Calculations with MACE-MPA-0 in MACE yielded the maximum zone-centre phonon frequency without LO shift, lattice parameter a and formation energy of 10 crystals of space group P3m1 that contain selenium, which are listed below.

| crystal | max. phonon at Γ, no LO shift (cm⁻¹) | a (Å) | formation energy (eV/atom) |
|---|---|---|---|
| Mg3Cd3SeS5 | 360.94 | 4.159 | −1.00 |
| Zn2Hg2SeS3 | 293.41 | 4.086 | −0.43 |
| ZnCdHgSe3 | 199.32 | 4.293 | −0.50 |
| Hg2TeSe | 137.44 | 4.590 | −0.19 |
| Cd2TeSe | 152.67 | 4.554 | −0.55 |
| GaAuSe2 | 229.14 | 4.170 | −0.26 |
| Zn5HgSe3S3 | 304.29 | 4.016 | −0.64 |
| Cd3Hg3SeS5 | 269.44 | 4.257 | −0.40 |
| Cd3TeSeS | 242.84 | 4.427 | −0.56 |
| Hg5PbSe6 | 151.82 | 4.465 | −0.24 |

In general, a larger lattice parameter a is accompanied by a lower maximum zone-centre phonon frequency without LO shift. One departure from the trend involves Mg3Cd3SeS5 and Zn2Hg2SeS3: Mg3Cd3SeS5 has the larger lattice parameter a of the two (4.159 Å versus 4.086 Å) but the higher maximum zone-centre phonon frequency without LO shift (360.94 cm⁻¹ versus 293.41 cm⁻¹). Among the crystals considered, Hg2TeSe has the largest lattice parameter a (4.590 Å) and Zn5HgSe3S3 the smallest (4.016 Å). The present calculations give no indication of whether every crystal considered can be synthesised. Some exist only as hypothetical structures.